Using FLEUR MaX-R8.1, we computed the degree of spin polarisation near the Fermi level and maximum atomic spin moment of 8 crystals of four elements at the PBEsol level. The results are listed in the table. The geometries underlying these results were relaxed with PBE in a preceding step. The mean atomic mass listed in the table is not a calculated quantity but follows directly from the chemical formula.

| crystal | structure | degree of spin polarisation (%) | mean atomic mass (u) | max. spin moment of an atom (μB) |
|---|---|---|---|---|
| FeRe2SnC | P4/mmm | 41.04 | 111.8 | 1.185 |
| FeCo2Ni2Ru | Pm | 24.62 | 65.4 | 2.348 |
| K2FeAuH6 | P4/mmm | 80.86 | 33.7 | 2.167 |
| NdAuIrSi3 | P-6m2 | 85.31 | 102.9 | 3.266 |
| Co2PdRuGe2 | P-6m2 | 48.69 | 78.4 | 1.109 |
| Fe2Ni3Pd2Ru | Pmm2 | 6.48 | 75.2 | 3.060 |
| Fe3CoNiPd | P4mm | 73.10 | 65.3 | 2.929 |
| Hf4Cr2BN | P-3m1 | 5.18 | 105.3 | 2.399 |

The maximum atomic spin moment and the degree of spin polarisation near the Fermi level vary largely independently of one another in the present data. Averaged over the 3 crystals that contain nickel, the maximum atomic spin moment is 2.779 μB, against 2.025 μB for the others.